# Calculated basal-plane lattice thermal conductivity at 300 K, minimum optical phonon frequency and maximum zone-centre phonon frequency without LO shift of crystals of space group P4_2/mnm

Calculated values of basal-plane lattice thermal conductivity at 300 K, minimum optical phonon frequency and maximum zone-centre phonon frequency without LO shift are given below for 8 crystals of space group P4_2/mnm. All calculations were performed with PBEsol in the unnamed plane-wave code.

| crystal | basal-plane lattice thermal conductivity at 300 K (W/(m K)) | min. optical phonon at Γ (cm⁻¹) | max. phonon at Γ, no LO shift (cm⁻¹) |
|---|---|---|---|
| MgO | 62.40 | 103 | 602.9 |
| GaN | 125.11 | 77 | 729.9 |
| Ga3Fe | 6.53 | 67 | 345.6 |
| Ga3Os | 6.77 | 66 | 307.4 |
| Ga3Ru | 6.15 | 65 | 316.2 |
| MgS | 13.18 | 42 | 363.8 |
| MgSe | 5.95 | 24 | 309.0 |
| MgTe | 2.93 | 13 | 273.1 |

Crystals with a higher maximum zone-centre phonon frequency without LO shift mostly have a higher basal-plane lattice thermal conductivity at 300 K as well. One exception is given by Ga3Ru and Ga3Os, with values of maximum zone-centre phonon frequency without LO shift of 316.2 cm⁻¹ and 307.4 cm⁻¹ and values of basal-plane lattice thermal conductivity at 300 K of 6.15 W/(m K) and 6.77 W/(m K). Here the crystal with the higher maximum zone-centre phonon frequency without LO shift, Ga3Ru, has the lower basal-plane lattice thermal conductivity at 300 K. At the top of the range in basal-plane lattice thermal conductivity at 300 K stands GaN with 125.11 W/(m K). At the bottom stands MgTe with 2.93 W/(m K).